The table below lists the band gap and mean nearest-neighbour distance of 11 crystals of space group P-4m2, calculated with HISS in the unnamed plane-wave code.

```
crystal     band gap (eV)  mean nearest-neighbour distance (Å)
B2AsP                 2.1                                1.989
MgHgTe2               1.7                                2.799
Cd2SeO                1.3                                2.370
B2AsN                 1.2                                1.765
SiGe2Sn               0.9                                2.472
Ti2NiPtGe2            0.6                                2.458
In2BiSb               0.0                                2.845
In2Ni2SnSb            0.0                                2.652
In2Ag2SnSb            0.0                                2.896
In2Cu2SnSb            0.0                                2.769
In2Au2SnSb            0.0                                2.872
```

On the whole, the mean nearest-neighbour distance tends to fall as the band gap rises. MgHgTe2 and Ti2NiPtGe2 go against this tendency. MgHgTe2 has the larger band gap (1.7 eV against 0.6 eV), yet its mean nearest-neighbour distance is larger (2.799 Å against 2.458 Å). For the 5 entries that contain indium, the mean band gap comes to 0.0 eV. For all other entries it is 1.3 eV.